**Crystals of four elements and their calculated mean nearest-neighbour distance and density**

In this exercise we examine 11 crystals of four elements. The table reports their mean nearest-neighbour distance and density, each calculated with PET-OMAD-S as implemented in UPET 0.3.1.

| crystal | structure | mean nearest-neighbour distance (Å) | density (g/cm³) |
|---|---|---|---|
| In4NiAg6Au | Cm | 2.82 | 10.70 |
| Pd2Pt2Si3Ge | Pm | 2.44 | 10.49 |
| HfNbPb2O6 | Fm-3m | 2.19 | 9.59 |
| Ba2BiSbO6 | P4/mmm | 2.28 | 7.35 |
| Zn2PbSe2S | P-3m1 | 2.68 | 7.16 |
| SnPbSbCl | Amm2 | 3.00 | 6.89 |
| Li4In2CdPd | R3m | 2.73 | 5.81 |
| Al2GaIn2N5 | R3m | 1.95 | 5.58 |
| MgZnSnO4 | Imma | 2.02 | 5.51 |
| Rb2AgBiBr6 | P4/mmm | 2.94 | 4.47 |
| NaMg2AlTe4 | I-42m | 2.71 | 3.76 |

The density is highest for In4NiAg6Au, which reaches 10.70 g/cm³, and lowest for NaMg2AlTe4, which has 3.76 g/cm³. For these crystals, knowing the density tells us little about the mean nearest-neighbour distance.